**Crystals of space group Im-3m: formation energy and lattice parameter a**

AM05 calculations in SIESTA give the formation energy and lattice parameter a of the 8 crystals of space group Im-3m listed here. The formula alone fixes the mean atomic mass, so it is not a result of the calculations.

| crystal | mean atomic mass (u) | formation energy (eV/atom) | a (Å) |
|---|---|---|---|
| Cs4IBr3 | 112 | -1.998 | 8.7812 |
| Cs4I3Br | 124 | -1.907 | 9.0538 |
| Sc4CuAu3 | 104 | -0.663 | 6.6293 |
| Sc4Cu3Au | 71 | -0.371 | 6.4873 |
| Cs3KAu4 | 153 | -0.185 | 8.3155 |
| Li3ZnAg4 | 65 | -0.182 | 6.1914 |
| LiZn3Ag4 | 79 | -0.141 | 6.2016 |
| CsK3Au4 | 130 | -0.122 | 7.9693 |

The mean atomic mass mostly rises with the lattice parameter a: a larger lattice parameter a tends to mean a higher mean atomic mass. Cs4IBr3 and CsK3Au4 run against this: Cs4IBr3 has the larger lattice parameter a (8.7812 Å against 7.9693 Å), yet its mean atomic mass is lower (112 u against 130 u). For the 4 crystals that contain caesium, the mean lattice parameter a is 8.5299 Å. For the rest it is 6.3774 Å.